Here are the electron affinity, ionisation energy and minimum direct gap I calculated for 13 films that contain gallium, using WC as implemented in GPAW 26.7.0. The crystal structures themselves had been relaxed beforehand with r2SCAN.

```
crystal,crystal structure,film,electron affinity (eV),ionisation energy (eV),minimum direct gap (eV)
GaTlSe2(100),I4/mcm,8.0 Å,4.9,5.672,0.9
Ga2PN(11-20),P3m1,7.0 Å,4.3,5.346,1.1
GaInP2(11-20),P3m1,10.0 Å,3.9,5.309,1.5
GaInAsN(11-20),P3m1,3.8 Å,3.4,5.301,2.0
Ga3AsN2(010),Cmc2_1,8.9 Å,4.0,5.249,1.3
Ga2InAs2P(100),Imm2,8.1 Å,4.0,5.131,1.2
GaIn2P3(010),Imm2,12.1 Å,3.9,5.026,1.1
GaSb(10-10),wurtzite,3.7 Å,3.8,5.001,1.6
GaAs(110),zinc blende,10.1 Å,4.2,4.939,1.0
Ga2AsN(11-20),R3m,5.4 Å,4.5,4.893,0.6
Ga5Sb3As2(100),Imm2,6.3 Å,4.5,4.749,0.5
GaIn2SbAs2(010),Imm2,19.3 Å,4.3,4.550,0.3
Ga3In2Sb5(100),Imm2,8.9 Å,3.8,4.485,0.8
```

GaInAsN(11-20) comes out with the largest minimum direct gap in the table (2.0 eV), and GaIn2SbAs2(010) with the smallest minimum direct gap (0.3 eV). The minimum direct gap and the electron affinity broadly run against each other here, so that a larger minimum direct gap usually comes with a smaller electron affinity. An example that does not follow the pattern is Ga3AsN2(010), whose minimum direct gap of 1.3 eV exceeds the 0.8 eV of Ga3In2Sb5(100), while the electron affinity of Ga3AsN2(010) (4.0 eV) is larger than that of Ga3In2Sb5(100) (3.8 eV). GaTlSe2(100) and GaIn2SbAs2(010) go against it too, since GaTlSe2(100) has the larger minimum direct gap (0.9 eV against 0.3 eV) and yet its electron affinity is larger than that of GaIn2SbAs2(010) (4.9 eV against 4.3 eV).